I computed the formation energy, volume per atom and density of 15 crystals that contain barium at the MACE-MPA-0 level with MACE 0.3.16, and the table below summarizes the values. Note on the mean atomic mass: it follows from the formula and does not depend on the calculations.

| crystal | structure | formation energy (eV/atom) | volume per atom (Å³) | mean atomic mass (u) | density (g/cm³) |
|---|---|---|---|---|---|
| Ba2SrTi3O9 | Pm | −3.2516 | 13.1 | 43.32 | 5.497 |
| BaNb2O6 | P-31m | −2.9303 | 16.3 | 46.57 | 4.731 |
| BaSrCu2O4 | Amm2 | −1.7964 | 16.0 | 52.00 | 5.410 |
| Ba4CaSn5O15 | P4/mmm | −2.3092 | 14.4 | 56.92 | 6.562 |
| BaMgIrO4 | I4mm | −1.6643 | 13.9 | 59.69 | 7.152 |
| Ba2CeZrO6 | P4/mmm | −3.3166 | 16.7 | 60.20 | 6.003 |
| Ba2TiNbS6 | P-3m1 | −1.5611 | 23.7 | 60.78 | 4.253 |
| BaSrHfSnO6 | F-43m | −2.9458 | 14.3 | 61.81 | 7.159 |
| BaZnSO | Cmcm | −1.8376 | 20.2 | 62.69 | 5.144 |
| Ba2SrIrO6 | Fm-3m | −2.1865 | 16.3 | 65.05 | 6.633 |
| KBaFe4As4 | C2/m | −0.4043 | 19.5 | 69.95 | 5.968 |
| Ba4HfSnPb2O12 | P4/mmm | −2.3757 | 15.6 | 72.65 | 7.737 |
| Ba2Ti2Te3Se3 | P-6m2 | −1.2909 | 29.9 | 99.01 | 5.494 |
| BaZrTe3 | P6_3/mmc | −1.2075 | 34.3 | 122.27 | 5.911 |
| BaSrBi3Sb3 | P-4m2 | −0.4399 | 32.2 | 152.15 | 7.847 |

The mean atomic mass and the volume per atom mostly rise together in this table: a higher mean atomic mass usually goes with a larger volume per atom. This does not hold for Ba4HfSnPb2O12 and Ba2TiNbS6. Although the mean atomic mass of Ba4HfSnPb2O12 is higher (72.65 u compared with 60.78 u), its volume per atom of 15.6 Å³ is smaller than the 23.7 Å³ of Ba2TiNbS6.